In the following table, 12 crystals of space group C2/m are compared by their bulk modulus and formation energy, each value calculated with SevenNet-0 in SevenNet.

| crystal | bulk modulus (GPa) | formation energy (eV/atom) |
|---|---|---|
| Co3NiIr2 | 234.4 | 0.0371 |
| Sc4AlInN6 | 209.6 | -1.4439 |
| Sc6AlN7 | 195.9 | -1.8233 |
| MnCo3Ni2Pt2 | 182.2 | -0.0641 |
| LaTaFe4Si4 | 177.8 | -0.5354 |
| Li3AlGa2O6 | 125.0 | -2.2461 |
| ZrHfGe2O8 | 123.5 | -2.3658 |
| ZnSnO3 | 114.9 | -1.5626 |
| MgHfO3 | 102.1 | -3.0387 |
| Ti5SnAs6 | 100.7 | -0.7218 |
| MnFe5 | 76.9 | 0.0267 |
| BaNi2GeAs | 59.7 | -0.6152 |

The formation energy spans from -3.0387 eV/atom for MgHfO3 up to 0.0371 eV/atom for Co3NiIr2. Judging from these values, bulk modulus and formation energy are not related in any evident manner. A mean formation energy of -2.3033 eV/atom is found for the 4 crystals that contain oxygen, compared with -0.6425 eV/atom for the others.